The values in this table are elastic constant C33 and Debye temperature for 19 crystals of three elements, calculated in UPET 0.3.1 at the PET-OMat-S level.

```
crystal	structure	C33 (GPa)	elastic Debye temperature (K)
TaVC	P3m1	397	422
TaNbMo	P3m1	239	271
Mg2TeSe	R3m	65	209
NdAlO3	R-3c	374	628
TiVC2	P4/mmm	588	936
AlGa2As3	P3m1	128	338
Al2GaAs3	P-3m1	96	303
SrZrN2	R-3m	306	564
Al2CoNi	R3m	306	452
Y4InN5	R-3m	297	534
WSnS4	P-4m2	85	276
Fe3Co2Pd	P4/mmm	239	403
GaInN2	R-3m	345	433
HfVGe2	R-3m	153	250
Sc7InN8	R-3m	391	767
TiCo6Si6	P6/mmm	486	664
Fe6CoNi	P4/mmm	215	451
InCu2Au	P4/mmm	115	214
Nb3Mn3Al2	R3m	229	388
```

If you compare elastic constants C33 and Debye temperatures, the crystals with the higher elastic constants C33 mostly also have the higher Debye temperatures. An example that does not fit is TaVC against SrZrN2: 397 GPa against 306 GPa in elastic constant C33, but 422 K against 564 K in Debye temperature, so the Debye temperature of TaVC is lower.

The mean elastic constant C33 is 379 GPa for the 3 crystals that contain vanadium and 245 GPa for all the others. TaVC and Sc7InN8 almost match in elastic constant C33 (397 GPa, 391 GPa), and still the Debye temperature separates them clearly (422 K, 767 K). Of all the entries, TiVC2 comes out with the highest elastic constant C33 (588 GPa) and Mg2TeSe with the lowest (65 GPa).